We calculated volumes per atom for 10 crystals that contain germanium. The method was r2SCAN and the program was the unnamed code. The results are collected in the table below. The mean atomic mass is not a calculated result. It follows directly from the formula of each crystal.

```
crystal      structure  volume per atom (Å³)  mean atomic mass (u)
GeSn2Te3         P-3m1                30.494                 115.5
Si3GeSn2Sb8         Pm                31.591                  97.7
Ge7Sn           Pmn2_1                24.324                  78.4
Ti3TaGe2          I4mm                16.139                  78.3
TiRuGe           P-62m                14.926                  73.9
YMgGe         P6_3/mmc                21.556                  61.9
GaNi9Ge2         P-3m1                11.040                  61.9
SiGe3O8             C2                14.526                  31.2
SiGeN2O             Cm                12.823                  28.9
Ge2B13            R-3m                 9.320                  19.1
```

On the whole, a larger volume per atom goes with a higher mean atomic mass in this table. A few crystals may not follow this. Not every pair fits. Compare YMgGe (volume per atom 21.556 Å³, mean atomic mass 61.9 u) with TiRuGe (volume per atom 14.926 Å³, mean atomic mass 73.9 u). The volume per atom is larger for YMgGe, and yet the mean atomic mass is lower. Of the crystals in the table, 3 contain tin. These have a mean volume per atom of 28.803 Å³. The other crystals have a mean of 14.333 Å³.